**Crystals that contain molybdenum: calculated density, volume per atom and density of states near the Fermi level**

Each row of the table below is one of 8 crystals that contain molybdenum. The columns give the density, volume per atom and density of states near the Fermi level, which we calculated with LAK in VASP.

```
crystal                density (g/cm³)  volume per atom (Å³)  DOS within 0.2 eV of the Fermi level (states/eV per atom)
TaWMoAs3 (R3)                     11.2                 16.95                                                       0.58
Mo3Sn (Pm-3n)                      9.8                 17.24                                                       0.60
TiCu2AgMo (I4mm)                   8.2                 15.33                                                       0.92
AlMo3 (Fm-3m)                      8.2                 15.93                                                       0.83
TiMo2 (cubic Laves)                7.6                 17.50                                                       0.51
MoB2 (P6/mmm)                      7.3                  8.93                                                       0.49
TiCuMo (half-Heusler)              6.1                 18.95                                                       0.18
MoO2 (rutile)                      6.0                 11.78                                                       0.20
```

- Of all the crystals, TiCu2AgMo had the highest density of states near the Fermi level (0.92 states/eV per atom), while TiCuMo had the lowest (0.18 states/eV per atom).
- As a rule, a higher density went along with a higher density of states near the Fermi level in this table. The rule was a tendency, and it had exceptions.
- The trend did not hold for every pair. TaWMoAs3 had the higher density (11.2 g/cm³ against 8.2 g/cm³), yet its density of states near the Fermi level (0.58 states/eV per atom) was lower than that of TiCu2AgMo (0.92 states/eV per atom).